We run MACE 0.3.16 with MACE-MPA-0 on 9 crystals that contain manganese and report their calculated formation energy and elastic constant C11 in the table.

```
crystal      structure  formation energy (eV/atom)  C11 (GPa)
MnCoNi6           R-3m                        0.05      326.8
MnFe7Ni5Ir        P4mm                       −0.01      316.2
MnCo3Ni3Pt       P-4m2                       −0.03      271.7
Mn2Co3Pd3        P-4m2                       −0.04      199.5
MnCo3Ge3Pb          R3                        0.05      160.2
MnCu3       Cu3Au type                        0.09      148.8
Mn3Cu3SbP2         P-6                       −0.08      112.9
CaMn2Ga2        I4/mmm                       −0.17       67.8
MnAg2Sn        Heusler                        0.13       63.6
```

MnAg2Sn shows the highest formation energy in the table (0.13 eV/atom), while CaMn2Ga2 shows the lowest (−0.17 eV/atom). The elastic constant C11 does not follow the formation energy in any clear way here.